# Crystals of space group P1 that contain nitrogen: computed effective electron mass and band gap

For 11 crystals of space group P1 that contain nitrogen, the effective electron mass and band gap were calculated with PBEsol using GPAW 26.7.0. The values are given below. No calculation is needed for the mean atomic mass, which is fixed by the formula of each crystal. With PBEsol, calculated band gaps tend to come out smaller than the measured values.

```
crystal       electron mass (mₑ)  band gap (eV)  mean atomic mass (u)
ZrTiSi2N4O2                  2.5           2.78                 28.33
ZrSi2GeN4O2                  1.4           3.30                 30.80
ZrHf2Si3N8                   1.0           2.60                 46.04
SiGe2CN4O2                   0.6           3.50                 27.34
HfSiGe2N4O2                  0.4           3.08                 43.99
Si4GeSnN8                    0.3           2.77                 29.70
Mg4HfSi2SnN8                 0.3           2.61                 35.17
HfSi2Ge2SnN8                 0.3           1.47                 43.62
Zn4Si3GeN8                   0.3           3.08                 33.15
Zn4SiGe3N8                   0.2           2.27                 38.72
Zn4SiGeSn2N8                 0.2           1.22                 44.48
```

A higher mean atomic mass mostly goes together with a smaller band gap in this table. Exceptions exist, such as HfSiGe2N4O2 compared with Mg4HfSi2SnN8. The mean atomic mass of HfSiGe2N4O2 (43.99 u) is higher than that of Mg4HfSi2SnN8 (35.17 u), but its band gap (3.08 eV) is larger than 2.61 eV. Similar mean atomic mass does not mean similar band gap here: HfSiGe2N4O2 and HfSi2Ge2SnN8 are at 43.99 u and 43.62 u in mean atomic mass, but at 3.08 eV and 1.47 eV in band gap. The mean band gap is 2.02 eV for the 4 crystals that contain tin and 2.94 eV for all others in the table.